### Crystals that contain caesium: Young's modulus, elastic constant C11 and band gap

This table lists the Young's modulus, elastic constant C11 and band gap of 8 crystals that contain caesium. All values were calculated with PBEsol in VASP 6.6.1.

| crystal | structure | Young's modulus (GPa) | C11 (GPa) | band gap (eV) |
|---|---|---|---|---|
| CsRbICl | P4mm | 12.3 | 20.3 | 4.10 |
| CsNa2 | P6_3/mmc | 6.9 | 8.4 | 0.00 |
| CsNbO3 | cubic perovskite | 291.6 | 353.3 | 1.31 |
| Cs2PdCl6 | Fm-3m | 16.9 | 18.9 | 1.40 |
| CsO | P6_3/mmc | 12.6 | 46.5 | 1.88 |
| CsPbCl3 | cubic perovskite | 26.6 | 59.2 | 1.83 |
| CsKBr2 | P-3m1 | 15.9 | 18.2 | 4.24 |
| CsRbMnH6 | F-43m | 15.8 | 22.1 | 2.34 |

Of the crystals listed, CsKBr2 has the largest band gap (4.24 eV) and CsNa2 the smallest (0.00 eV). Within this set, there is no clear link between band gap and Young's modulus.

With PBEsol, calculated band gaps tend to come out smaller than measured values.